Crystals that contain tellurium: volume per atom, formation energy and density

We use GPAW with PBE+D3(BJ) to calculate the volume per atom, formation energy and density of 16 crystals that contain tellurium. The table shows the results.

| crystal | structure | volume per atom (Å³) | formation energy (eV/atom) | density (g/cm³) |
|---|---|---|---|---|
| TaPtTe4 | P2/m | 25.8 | -0.21 | 9.500 |
| TiW3Te4Se4 | Pmm2 | 22.3 | -0.41 | 8.849 |
| HfWTeS3 | P-6m2 | 20.3 | -0.90 | 7.977 |
| Hf2TeSe3 | Cm | 25.5 | -1.20 | 7.834 |
| Bi4AsTe4Br | C2/m | 31.9 | -0.23 | 7.822 |
| TaAlTe4 | P-6m2 | 25.8 | -0.19 | 7.713 |
| ZrHfTe2Se2 | Pm | 26.4 | -1.10 | 7.161 |
| Mo4TeSe5S2 | P3m1 | 19.5 | -0.70 | 6.884 |
| InTe | NiAs type | 29.6 | -0.28 | 6.799 |
| GaTlTeSe | P-6m2 | 30.2 | -0.24 | 6.610 |
| Zr2VTe3Se3 | P3m1 | 24.5 | -0.88 | 6.418 |
| ScVTe10 | Amm2 | 30.7 | -0.29 | 6.179 |
| In2TeSeS | R3m | 25.5 | -0.44 | 6.101 |
| Ti2Te2SeS | P3m1 | 22.3 | -0.99 | 5.738 |
| Ga2TeSe | P3m1 | 27.1 | -0.42 | 5.299 |
| Ga7InTe3Se5 | P3m1 | 27.2 | -0.44 | 5.268 |

For this set of crystals, knowing the volume per atom tells us little about the density. A crystal's density equals its mean atomic mass over its volume per atom. The factor 1.6605 converts u per Å³ into g/cm³.